The table below lists the maximum gap near the Fermi level and defect formation energy of 16 point defects in crystals that contain oxygen, all calculated with PBEsol in VASP.

| crystal | crystal structure | defect | max. gap near the Fermi level (eV) | defect formation energy (eV) |
|---|---|---|---|---|
| LiBO2 | I-42d | O vacancy, cell of 31 atoms | 5.024 | 6.89 |
| Zr3GeO8 | I-42m | Zr vacancy (8-fold site), cell of 47 atoms | 3.780 | 17.30 |
| WMoO6 | P4mm | W-on-Mo antisite, cell of 32 atoms | 0.240 | −0.79 |
| TaNbO5 | Pm | O vacancy (next to 2 Ta), cell of 27 atoms | 2.070 | 5.28 |
| InGaZnO4 | Imma | O interstitial, cell of 29 atoms | 1.221 | 1.66 |
| NaAl3H6Se2O14 | R-3m | Se interstitial, cell of 27 atoms | 2.030 | 2.96 |
| GaInO3 | R3c | H interstitial, cell of 41 atoms | 1.618 | 1.07 |
| TiSiO4 | F-43m | O vacancy, cell of 23 atoms | 2.513 | 5.80 |
| Sr2ScVO6 | I4/m | V-on-Sr antisite, cell of 30 atoms | 1.537 | 3.46 |
| MgZnO2 | R-3m | Mg-on-Zn antisite, cell of 64 atoms | 2.635 | −2.91 |
| ZrSiO4 | I4_1/a | Si-on-Zr antisite, cell of 24 atoms | 3.086 | 6.09 |
| ZnSiO3 | Imm2 | O vacancy (site 1 of 4), cell of 29 atoms | 2.301 | 5.32 |
| Mg5Cd2O7 | C2/m | O vacancy (site 3 of 4), cell of 41 atoms | 1.623 | 5.30 |
| Mg2ZnO3 | Cc | O vacancy (site 2 of 3), cell of 35 atoms | 1.863 | 5.45 |
| MgZnCdO3 | P3m1 | Cd-on-Zn antisite, cell of 24 atoms | 0.880 | 1.06 |
| NaClO4 | Cmcm | Cl vacancy, cell of 35 atoms | 2.270 | 2.04 |

In this set, the Zr vacancy in Zr3GeO8 stands at the top in defect formation energy, with 17.30 eV, and the Mg-on-Zn antisite in MgZnO2 at the bottom, with −2.91 eV. Crystals with a larger maximum gap near the Fermi level tend to have a higher defect formation energy as well, although the relation is not strict. Not every pair follows this rule. With 2.635 eV against 1.537 eV, the Mg-on-Zn antisite in MgZnO2 has a larger maximum gap near the Fermi level than the V-on-Sr antisite in Sr2ScVO6, but its defect formation energy is lower: −2.91 eV compared with 3.46 eV. Each defect is taken to be neutral, and its energy is computed for atoms exchanged with the pure elements.